The table below lists the work function and density of states near the Fermi level of 8 films that contain magnesium, and every value in it was calculated with PBEsol in GPAW.

| crystal | crystal structure | film | work function (eV) | DOS within 0.2 eV of the Fermi level (states/eV per atom) |
|---|---|---|---|---|
| MgAl2Cu(001) | Cmcm | 14.2 Å | 4.3 | 0.36 |
| Mg3Sn(0001) | – | 10 Å, Mg at the surface | 3.7 | 0.36 |
| Mg2ZnPd(110) | P4/mmm | 9.1 Å | 4.0 | 0.40 |
| MgCuS2(100) | C2/m | 6.7 Å | 5.3 | 0.52 |
| MgMnGe(100) | – | 8 Å, Mg at the surface | 4.3 | 0.64 |
| MgFeCuMo(110) | P4mm | 3.7 Å | 4.2 | 0.66 |
| MgScAl2(111) | – | 8 Å, Al at the surface | 4.0 | 0.92 |
| MgTi(110) | CsCl type | 11.8 Å | 4.1 | 1.52 |

Of all the crystals listed, MgCuS2(100) has the largest work function (5.3 eV) and Mg3Sn(0001) the smallest (3.7 eV). Sorting the table by density of states near the Fermi level leaves the values of work function in no recognisable order, so the two appear unrelated in this set. It can also help to split the table into groups. The 3 crystals that contain copper have a mean work function of 4.6 eV, while the rest have a mean of 4.0 eV.